The table lists electron affinity, minimum direct gap and ionisation energy for 6 single layers, all calculated with PBEsol+D3(BJ) in GPAW. Structures were relaxed beforehand with PBE+D3(BJ).

| crystal | electron affinity (eV) | minimum direct gap (eV) | ionisation energy (eV) |
|---|---|---|---|
| MgZnBr4 | 3.700 | 3.6 | 7.1 |
| ZnPS3 | 3.847 | 2.5 | 6.0 |
| Bi3SbTe6 | 4.385 | 1.1 | 5.2 |
| GaCuBr4 | 4.487 | 0.3 | 4.8 |
| Bi2Sb2Te3S3 | 4.601 | 1.1 | 5.4 |
| SnSe2 | 5.279 | 1.1 | 6.0 |

Range of electron affinity: from 3.700 eV for MgZnBr4 up to 5.279 eV for SnSe2. There is a general tendency here for a larger electron affinity to go with a smaller minimum direct gap. The trend fails for SnSe2 and GaCuBr4. Although the electron affinity of SnSe2 is larger (5.279 eV, against 4.487 eV), its minimum direct gap is larger, at 1.1 eV against 0.3 eV.